Table below has 9 point defects in crystals that contain aluminium. Columns: gap between filled and empty levels and maximum atomic spin moment. All values calculated with PBEsol in Quantum ESPRESSO.

| crystal | crystal structure | defect | gap between filled and empty levels (eV) | max. spin moment of an atom (μB) |
|---|---|---|---|---|
| Al5GaN6 | P31m | N vacancy (site 2 of 3), cell of 35 atoms | 0.000 | 0.0 |
| AlP | zinc blende | Pb-doped, cell of 32 atoms | 0.000 | 0.1 |
| GaAlN2 | Pmn2_1 | O-doped, cell of 32 atoms | 0.000 | 0.1 |
| Al2S3 | R-3c | S-on-Al antisite, cell of 30 atoms | 0.064 | 0.2 |
| LiAlS2 | R3m | Al vacancy, cell of 27 atoms | 0.473 | 0.2 |
| Y2ScAlN4 | P-42m | Sc vacancy, cell of 31 atoms | 0.000 | 0.3 |
| ScAl2GaO6 | R3 | Ga vacancy, cell of 39 atoms | 0.073 | 0.4 |
| Al3InO6 | Cm | 5.56% N | 0.274 | 0.4 |
| AlFeAs2O6 | R3m | As-on-Fe antisite, cell of 40 atoms | 0.322 | 3.7 |

Maximum atomic spin moment and gap between filled and empty levels tend to rise together here. There are exceptions. The Ga vacancy in ScAl2GaO6 is an exception with respect to the Al vacancy in LiAlS2. Its maximum atomic spin moment is larger (0.4 μB against 0.2 μB), but its gap between filled and empty levels is smaller (0.073 eV against 0.473 eV). Average gap between filled and empty levels: 0.000 eV over the 3 crystals that contain nitrogen, 0.201 eV over all others.